**Calculated minimum direct gap, lattice parameter a and effective hole mass of crystals of space group P6_3mc that contain tellurium**

Calculated minimum direct gap, lattice parameter a and effective hole mass for 7 crystals of space group P6_3mc that contain tellurium. Method: PBE+D3(BJ). Code: GPAW 26.7.0.

| crystal | minimum direct gap (eV) | a (Å) | hole mass (mₑ) |
|---|---|---|---|
| MoTeSe | 1.3 | 3.38 | 1.083 |
| WTeSe | 1.4 | 3.38 | 0.948 |
| BiTeI | 1.2 | 4.33 | 0.648 |
| ZnPbTe2 | 0.8 | 4.32 | 0.313 |
| MgZn2Te3 | 1.4 | 4.35 | 0.277 |
| Zn2CdTe3 | 0.9 | 4.37 | 0.227 |
| Zn2HgTe3 | 0.3 | 4.38 | 0.117 |

MoTeSe has the largest effective hole mass in the table, 1.083 mₑ. Zn2HgTe3 has the smallest, 0.117 mₑ. Effective hole mass and lattice parameter a tend to move in opposite directions here. There are exceptions. BiTeI and ZnPbTe2 go against this. Effective hole mass: 0.648 mₑ for BiTeI, 0.313 mₑ for ZnPbTe2. Lattice parameter a: 4.33 Å for BiTeI, 4.32 Å for ZnPbTe2. So BiTeI has the larger effective hole mass but the larger lattice parameter a. Mean effective hole mass for the 4 crystals that contain zinc: 0.234 mₑ. For the rest: 0.893 mₑ.